For 10 crystals of space group P-43m, the formation energy, band gap and minimum optical phonon frequency were calculated with the unnamed plane-wave code at the PBE level. The results are given in the table.

```
crystal     formation energy (eV/atom)  band gap (eV)  min. optical phonon at Γ (cm⁻¹)
Ta3SiGe4                         0.868           0.00                              -38
Ti3SiGe4                         0.434           0.00                              -45
SiGe4Pb3                         0.243           0.00                               29
Si4GeC3                          0.207           0.00                              200
Zn4Cu4AsP3                      -0.061           0.00                               15
Na4Zn4AsP3                      -0.270           0.29                               42
AlIn3P4                         -0.331           1.07                               66
NbCu3Se4                        -0.527           1.37                               74
NbCu3S4                         -0.625           1.66                               85
TaCu3S4                         -0.629           1.91                               83
```

A higher minimum optical phonon frequency is, in most cases, accompanied by a lower formation energy. Not every pair fits. For Si4GeC3 the minimum optical phonon frequency is 200 cm⁻¹ and the formation energy is 0.207 eV/atom. For AlIn3P4 they are 66 cm⁻¹ and -0.331 eV/atom. The formation energy of Si4GeC3 is higher, although its minimum optical phonon frequency is higher. The minimum optical phonon frequency ranges from -45 cm⁻¹ for Ti3SiGe4 to 200 cm⁻¹ for Si4GeC3.

By convention, imaginary frequencies are listed in the table with a negative sign, and a structure for which they appear is not stable in this form.